For 8 crystals that contain selenium, Poisson's ratio, Debye temperature and mean nearest-neighbour distance were calculated with r2SCAN in the unnamed plane-wave code and are tabulated below.

| crystal | structure | Poisson's ratio | elastic Debye temperature (K) | mean nearest-neighbour distance (Å) |
|---|---|---|---|---|
| ZnCd5Se3S3 | P3m1 | 0.3616 | 209.63 | 2.533 |
| Zn2TeSe | P-4m2 | 0.2923 | 251.53 | 2.523 |
| CdHgSeS | Pmm2 | 0.3769 | 168.64 | 2.585 |
| ZnCu2SiSe4 | I-4 | 0.3058 | 295.84 | 2.353 |
| ZnHg3Se4 | Cm | 0.3615 | 161.29 | 2.562 |
| Nb5Se4 | I4/m | 0.3033 | 335.04 | 2.641 |
| Ba2AlOsSe6 | Fm-3m | 0.3399 | 220.70 | 2.710 |
| LiInCo4Se8 | F-43m | 0.2966 | 305.43 | 2.418 |

Nb5Se4 shows the highest Debye temperature here (335.04 K), while ZnHg3Se4 shows the lowest (161.29 K). Where the Debye temperature is higher, the Poisson's ratio is usually lower. One case against the tendency is Nb5Se4 versus Zn2TeSe: Debye temperature 335.04 K against 251.53 K, but Poisson's ratio 0.3033 against 0.2923, so the Poisson's ratio of Nb5Se4 is higher.